The table lists the volume per atom and density of 6 crystals that contain oxygen, calculated with BLYP in VASP. Unlike the other columns, the mean atomic mass is fixed by the formula alone.

| crystal | structure | volume per atom (Å³) | density (g/cm³) | mean atomic mass (u) |
|---|---|---|---|---|
| In2O3 | R-3c | 13.7 | 6.7 | 56 |
| HfO2 | rutile | 13.0 | 8.9 | 70 |
| HfO2 | P2_1/c | 12.0 | 9.7 | 70 |
| CuO | C2/c | 11.7 | 5.6 | 40 |
| VO2 | rutile | 10.3 | 4.5 | 28 |
| CO2 | I-42d | 8.1 | 3.0 | 15 |

Crystals with a higher mean atomic mass mostly have a larger volume per atom as well. HfO2 (P2_1/c) and In2O3 run counter to this tendency. The mean atomic mass of HfO2 (P2_1/c) (70 u) exceeds that of In2O3 (56 u), whereas the volume per atom of HfO2 (P2_1/c) (12.0 Å³) is smaller than that of In2O3 (13.7 Å³). The volume per atom ranges from 8.1 Å³ for CO2 to 13.7 Å³ for In2O3.